Comparison of crystals of space group P-6m2 by densities of states near the Fermi level

We calculated the densities of states near the Fermi level for 9 crystals of space group P-6m2 using vdW-DF2 in SIESTA, and the results are gathered in the table. The geometries used here come from an earlier relaxation with PBE, not with the method that produced the tabulated values. No calculation is behind the mean atomic mass. It is fixed by the composition given in the formula.

| crystal | DOS within 0.2 eV of the Fermi level (states/eV per atom) | mean atomic mass (u) |
|---|---|---|
| CoPdRu2Si2 | 1.04 | 71 |
| TiPdRu2Si2 | 0.97 | 69 |
| PdIrRu2Si2 | 0.87 | 93 |
| TaNbC2 | 0.84 | 74 |
| Co6WMo | 0.71 | 79 |
| PdPtRu2Si2 | 0.64 | 93 |
| HfTaN2 | 0.34 | 97 |
| TaNbP2 | 0.21 | 84 |
| HfIn2CdO6 | 0.11 | 62 |

At 1.04 states/eV per atom, CoPdRu2Si2 tops the table in density of states near the Fermi level, while HfIn2CdO6 sits at the bottom with 0.11 states/eV per atom. Knowing the mean atomic mass of a crystal here tells you little about its density of states near the Fermi level, because the two do not track each other in any clear way. Among these crystals, 4 contain palladium. Their mean density of states near the Fermi level is 0.88 states/eV per atom, while the rest have a mean density of states near the Fermi level of 0.44 states/eV per atom.